## Change in volume per atom and density of states near the Fermi level for a set of nitrogen-doped crystals that contain carbon

Below are change in volume per atom and density of states near the Fermi level for 15 nitrogen-doped crystals that contain carbon. These are calculated values, obtained with r2SCAN in VASP.

| crystal | crystal structure | defect | change in volume (%) | DOS within 0.4 eV of the Fermi level (states/eV per atom) |
|---|---|---|---|---|
| VC | rock salt | N-doped, cell of 32 atoms | -0.13 | 0.527 |
| Si5C | I-4m2 | N-doped, cell of 30 atoms | -0.17 | 0.098 |
| Nb2PC | P6_3/mmc | N-doped, cell of 32 atoms | -0.20 | 0.347 |
| Si3C | Pmn2_1 | N-doped, cell of 32 atoms | -0.27 | 0.119 |
| TiNbC2 | R-3m | N-doped, cell of 28 atoms | -0.37 | 0.313 |
| TaC | P6_3mc | N-doped, cell of 32 atoms | -0.39 | 0.357 |
| ZrHfC2 | P4/mmm | N-doped, cell of 32 atoms | -0.46 | 0.130 |
| HfTiC2 | R-3m | N-doped, cell of 28 atoms | -0.47 | 0.139 |
| Hf2TiC3 | I4/mmm | N-doped, cell of 30 atoms | -0.48 | 0.139 |
| MoSi4C5 | P3m1 | N-doped, cell of 40 atoms | -0.49 | 0.229 |
| TaSi4C5 | P3m1 | N-doped, cell of 40 atoms | -0.58 | 0.185 |
| NbSiC2 | P6_3mc | N-doped, cell of 32 atoms | -0.61 | 0.419 |
| Ti2GaC | P6_3/mmc | N-doped, cell of 32 atoms | -0.67 | 0.352 |
| TaWSi2C4 | P3m1 | N-doped, cell of 32 atoms | -0.69 | 0.345 |
| NbSi2C3 | P3m1 | N-doped, cell of 24 atoms | -0.87 | 0.328 |

For these crystals, the change in volume per atom and the density of states near the Fermi level appear unrelated. For N-doped VC the change in volume per atom is -0.13 %, the largest value here. For N-doped NbSi2C3 it is -0.87 %, the smallest value.